For 9 crystals of space group Pmn2_1, we worked out the mean nearest-neighbour distance and density. The method was r2SCAN, and the program was GPAW. The table shows the values. We did not calculate the mean atomic mass. It comes directly from the formula of each crystal.

| crystal | mean atomic mass (u) | mean nearest-neighbour distance (Å) | density (g/cm³) |
|---|---|---|---|
| Al3AsP2 | 36.30 | 2.39 | 2.8 |
| Si3Sn | 50.74 | 2.41 | 3.6 |
| AlInAsP | 61.92 | 2.43 | 4.3 |
| Ga2In4Sb3As3 | 99.06 | 2.61 | 5.6 |
| ZrHfSi2 | 81.47 | 2.59 | 7.8 |
| NiRuSiGe | 65.12 | 2.36 | 8.1 |
| TiPtSiGe | 85.92 | 2.51 | 9.1 |
| VWN2 | 65.70 | 1.93 | 9.7 |
| CuAg2Pb | 121.62 | 2.82 | 10.8 |

The largest mean nearest-neighbour distance belongs to CuAg2Pb, with 2.82 Å. The smallest mean nearest-neighbour distance belongs to VWN2, with 1.93 Å. There is a trend in the table. Crystals with a larger mean nearest-neighbour distance tend to have a higher mean atomic mass. Si3Sn and VWN2 go against this trend. The mean nearest-neighbour distance of Si3Sn is larger (2.41 Å against 1.93 Å). But its mean atomic mass is lower (50.74 u against 65.70 u).